### Single layers: computed electron affinity and minimum direct gap

The electron affinity and minimum direct gap given below were computed for 12 single layers at the PBEsol level, with VASP used for all runs. Geometries were taken from a previous relaxation with PBE.

| crystal | electron affinity (eV) | minimum direct gap (eV) |
|---|---|---|
| TiBrN | 5.772 | 0.5 |
| ZrTi3S8 | 5.768 | 0.2 |
| GeSnSe4 | 5.622 | 0.4 |
| GeBrN | 5.058 | 1.4 |
| GaCuBr4 | 4.797 | 0.5 |
| ZrBrN | 4.738 | 1.7 |
| ZrPtSe4 | 4.724 | 0.9 |
| Sb2Te2S | 4.407 | 0.9 |
| HfBrN | 4.148 | 2.0 |
| WMoSe4 | 3.816 | 1.5 |
| Ca2ZnCl6 | 3.689 | 4.3 |
| V2Sn3O8 | 3.531 | 2.2 |

Of all entries, Ca2ZnCl6 has the largest minimum direct gap, at 4.3 eV, while ZrTi3S8 has the smallest minimum direct gap, at 0.2 eV. Minimum direct gap and electron affinity run roughly against each other: the crystals with a larger minimum direct gap mostly have a smaller electron affinity. Exceptions exist, such as ZrBrN compared with Sb2Te2S. The minimum direct gap of ZrBrN (1.7 eV) is larger than that of Sb2Te2S (0.9 eV), but its electron affinity (4.738 eV) is larger than 4.407 eV.